For each of 14 crystals that contain hafnium, the table gives the density and mean nearest-neighbour distance, computed with r2SCAN using the VASP 6.6.1 code.

| crystal | density (g/cm³) | mean nearest-neighbour distance (Å) |
|---|---|---|
| HfTiSi4C6 (P3m1) | 4.9 | 1.92 |
| KScHf2O6 (P4/mmm) | 6.8 | 2.17 |
| Hf3Nb2O10 (I4/mmm) | 9.3 | 2.17 |
| ZrHf2TaSi4 (Pmm2) | 8.9 | 2.66 |
| HfSiO4 (P-6m2) | 3.3 | 1.69 |
| Ba2HfO4 (I4/mmm) | 7.3 | 2.26 |
| BaSrZrHfO6 (C2/c) | 6.9 | 2.21 |
| Zr2HfTiO8 (P1) | 6.5 | 1.99 |
| Ba3HfSnO7 (I4mm) | 7.3 | 2.24 |
| HfWSiGe (P2_1/m) | 11.9 | 2.58 |
| Ba3Hf2TiO9 (P-3m1) | 7.7 | 2.20 |
| Hf5NbAl2C4 (P3m1) | 10.1 | 2.36 |
| HfNb5N6 (C2/m) | 9.2 | 2.18 |
| HfTiRu2O8 (P2/m) | 7.0 | 1.98 |

On the whole, crystals with a higher density also have a larger mean nearest-neighbour distance, though the rule is not strict. One pair that breaks the pattern is Hf3Nb2O10 and Ba2HfO4. Although Hf3Nb2O10 has a higher density (9.3 g/cm³, compared with 7.3 g/cm³ for Ba2HfO4), its mean nearest-neighbour distance is smaller (2.17 Å, compared with 2.26 Å). Those 3 crystals that contain niobium come out at 9.5 g/cm³ for the mean density, and the remaining crystals at 7.1 g/cm³. No crystal in the table has a density above that of HfWSiGe, which comes to 11.9 g/cm³, and none falls below that of HfSiO4, at 3.3 g/cm³.